**Computed density of states near the Fermi level and density for a set of crystals of space group Pmm2**

For 14 crystals of space group Pmm2, the density of states near the Fermi level and density were calculated with PBEsol using the unnamed code. The results are given in the table below. The mean atomic mass in the table was obtained from the chemical formula and was not a result of the calculations.

```
crystal      mean atomic mass (u)  DOS within 0.2 eV of the Fermi level (states/eV per atom)  density (g/cm³)
CuIrMo2                     111.9                                                       0.68             13.3
NbWC2                        75.2                                                       0.61             11.6
TaWSiC                      101.2                                                       0.41             12.6
NbWSiC                       79.2                                                       0.44              9.8
LaPt2SiGe                   126.0                                                       0.54             11.3
Ta2NbRuN4                    76.5                                                       0.39             12.1
Hf3Ta                       179.1                                                       1.10             14.5
AlBPN                        20.7                                                       0.18              3.1
NbVN2                        43.0                                                       0.14              7.5
Ga2In2Bi3As                 133.9                                                       0.12              6.9
NbWSiGe                      94.4                                                       0.53             10.1
VWSiC                        68.7                                                       0.57              9.3
CdAg5Sn2                    111.1                                                       0.25              9.8
AlCu6Ge                      60.1                                                       0.28              8.3
```

When the crystals were compared pairwise, the one with the higher density usually also had the higher density of states near the Fermi level. Compared with VWSiC, Ta2NbRuN4 had a higher density (12.1 g/cm³ against 9.3 g/cm³) but a lower density of states near the Fermi level (0.39 states/eV per atom against 0.57 states/eV per atom), contrary to the trend. The density of states near the Fermi level was highest for Hf3Ta (1.10 states/eV per atom) and lowest for Ga2In2Bi3As (0.12 states/eV per atom). Replacing one element by the next one down its group lowered the density of states near the Fermi level at every step: VWSiC 0.57 states/eV per atom, NbWSiC 0.44 states/eV per atom, TaWSiC 0.41 states/eV per atom. The 3 crystals that contain nitrogen had a mean density of states near the Fermi level of 0.24 states/eV per atom, compared with 0.50 states/eV per atom for the remainder.

Calculations of this kind do not show whether all of these crystals can be made, and some of them exist only on paper.